## Films that contain platinum and their density of states near the Fermi level, work function and surface energy

Set out below are the density of states near the Fermi level, work function and surface energy of 13 films that contain platinum. Every value was calculated with Quantum ESPRESSO, using PBE.

| crystal | crystal structure | film | DOS within 0.2 eV of the Fermi level (states/eV per atom) | work function (eV) | surface energy (J/m²) |
|---|---|---|---|---|---|
| NiPtSi2(010) | Pmn2_1 | 10.8 Å | 0.337 | 4.871 | 1.72 |
| PtBi2(100) | I4/mmm | 8.5 Å | 0.555 | 4.358 | 0.54 |
| CuPt(11-20) | R-3m | 9.6 Å | 0.592 | 4.861 | 1.87 |
| CoPtO2(11-20) | R-3m | 5.7 Å | 0.609 | 4.907 | 1.57 |
| PdPtSi2(100) | Pmn2_1 | 3.5 Å | 0.642 | 4.909 | 1.14 |
| PtRhO4(010) | Cmmm | 6.5 Å | 0.695 | 6.639 | 0.90 |
| Cu2Pt(11-20) | CdI2 type | 4.0 Å | 0.854 | 4.841 | 1.79 |
| MgPtO2(11-20) | R-3m | 4.5 Å | 0.908 | 4.433 | 0.91 |
| Zr2NiPt(010) | P2_1/m | 4.2 Å | 0.957 | 4.015 | 1.72 |
| AuPt(10-10) | R-3m | 5.8 Å | 1.032 | 5.489 | 1.26 |
| CoPt(11-20) | R-3m | 6.8 Å | 1.313 | 4.781 | 2.00 |
| Pd3Pt2(100) | C2/m | 12.1 Å | 2.013 | 5.113 | 1.58 |
| PdPt(100) | C2/m | 18.2 Å | 2.093 | 5.491 | 1.50 |

No crystal in the table exceeds PdPt(100) in density of states near the Fermi level (2.093 states/eV per atom), and none falls below NiPtSi2(010) (0.337 states/eV per atom). Within this table, the work function and the density of states near the Fermi level show no clear relation to one another. AuPt(10-10) and PdPt(100) have almost the same work function (5.489 eV and 5.491 eV), but clearly different densities of states near the Fermi level: 1.032 states/eV per atom and 2.093 states/eV per atom. Those crystals that contain palladium, 3 in number, average 1.583 states/eV per atom in density of states near the Fermi level, whereas the rest average 0.785 states/eV per atom.